Calculations with the unnamed plane-wave code at the r2SCAN+D3(BJ)-ATM level yielded the change in volume per atom, distance to the site's neighbours and maximum gap near the Fermi level reported below for 15 antimony-doped crystals.

```
crystal        crystal structure                      defect  change in volume (%)  mean distance to neighbours (Å)  max. gap near the Fermi level (eV)
In2CdTe4                     I-4  Sb-doped, cell of 35 atoms                 1.168                            3.003                               1.203
ZnCdTe2                      R3m  Sb-doped, cell of 28 atoms                 1.586                            2.983                               1.166
GaAs                 zinc blende  Sb-doped, cell of 32 atoms                 3.042                            2.745                               0.418
MoS2                         R3m  Sb-doped, cell of 48 atoms                 0.400                            2.724                               0.901
InCuTe2                    I-42d  Sb-doped, cell of 32 atoms                −0.296                            2.641                               0.411
Sc4C3                      I-43d  Sb-doped, cell of 28 atoms                 8.586                            2.636                               0.430
Ga2CuAgTe2Se2                 C2  Sb-doped, cell of 40 atoms                −0.107                            2.591                               0.477
HfS2                   CdI2 type  Sb-doped, cell of 27 atoms                 0.731                            2.586                               0.908
GaS                         R-3m  Sb-doped, cell of 52 atoms                 1.224                            2.558                               1.690
Ba2ZrSnO6                  Fm-3m  Sb-doped, cell of 40 atoms                 1.074                            2.108                               2.592
SiC                       P6_3mc  Sb-doped, cell of 32 atoms                 3.000                            2.056                               2.513
SiO2                    P4_2/mnm  Sb-doped, cell of 24 atoms                 8.861                            2.027                               2.929
Hf3TiO8                    P-43m  Sb-doped, cell of 48 atoms                 1.279                            2.015                               2.996
LiTaO3                       R3c  Sb-doped, cell of 70 atoms                −0.187                            1.982                               4.392
CuPN2                      I-42d  Sb-doped, cell of 40 atoms                 3.491                            1.959                               1.392
```

In general, a larger distance to the site's neighbours goes along with a smaller maximum gap near the Fermi level in this set. Not all pairs follow the trend. For Sb-doped In2CdTe4, the distance to the site's neighbours is larger than for Sb-doped Sc4C3 (3.003 Å against 2.636 Å), while the maximum gap near the Fermi level of Sb-doped In2CdTe4 (1.203 eV) is larger than that of Sb-doped Sc4C3 (0.430 eV). The maximum gap near the Fermi level ranges from 0.411 eV for Sb-doped InCuTe2 to 4.392 eV for Sb-doped LiTaO3. For the 4 crystals that contain oxygen, the mean maximum gap near the Fermi level amounts to 3.227 eV, whereas the other crystals have a mean of 1.046 eV. A similar distance to the site's neighbours, 1.982 Å for Sb-doped LiTaO3 and 1.959 Å for Sb-doped CuPN2, does not imply a similar maximum gap near the Fermi level: the values are 4.392 eV and 1.392 eV.